The table lists 8 films that contain zirconium with their ionisation energy and band gap. All values were calculated with HSE06@PBE in GPAW. A prior relaxation with PBEsol provided the crystal structures.

\begin{tabular}{lrrrr}
\hline
crystal & crystal structure & film & ionisation energy (eV) & band gap (eV) \\
\hline
ZrNF(001) & P2\_1/c & 7.9 Å & 3.6 & 2.4 \\
ZrSiC2(11-20) & P6\_3mc & 8.4 Å & 3.6 & 0.8 \\
Li2ZrN2(10-11) & P-3m1 & 10.0 Å & 4.2 & 2.4 \\
Ba2ZrS4(100) & I4/mmm & 7.4 Å & 4.9 & 2.0 \\
ZrS2(001) & P2\_1/c & 15.6 Å & 5.9 & 1.9 \\
ZrO2(100) & P4\_2/nmc & 10.8 Å & 7.0 & 5.4 \\
ZrHfSeO3(010) & – & 10 Å, Se at the surface & 7.0 & 3.1 \\
ZrHfSO3(010) & – & 10 Å, S at the surface & 7.7 & 3.7 \\
\hline
\end{tabular}

Consider the 3 crystals that contain oxygen. Their mean ionisation energy is 7.2 eV. The remaining crystals average 4.4 eV. A trend is visible. Crystals with a higher ionisation energy mostly show a larger band gap. Not every pair follows this. ZrS2(001) has an ionisation energy of 5.9 eV, and ZrNF(001) one of 3.6 eV. The band gap of ZrS2(001) is smaller, however, at 1.9 eV compared with 2.4 eV.